## Calculated effective electron mass and band gap of crystals that contain indium

This table gathers calculated values of the effective electron mass and band gap for 7 crystals that contain indium. All of them come from mBJ calculations run in VASP. The structures used here were relaxed beforehand with PBEsol, a separate method from the one used for the properties.

```
crystal        structure  electron mass (mₑ)  band gap (eV)
Al2GaInSb2As2         Pm                0.13          0.757
Ga2InN3               R3                0.19          1.982
Al3InCd2Se8           C2                0.26          2.672
Lu2GaInO6          P-3m1                0.39          2.830
ScZnInO4             R3m                0.40          3.401
Sc2GaInO6          P-3m1                0.41          4.194
ScInO3               R3m                0.42          4.228
```

- Of the crystals in the table, ScInO3 has the largest effective electron mass, at 0.42 mₑ, and Al2GaInSb2As2 the smallest effective electron mass, at 0.13 mₑ.
- Whether the table is sorted by effective electron mass or by band gap, the crystals appear in the same sequence.
- The 4 crystals that contain oxygen have a mean effective electron mass of 0.41 mₑ, while the remaining crystals average 0.19 mₑ.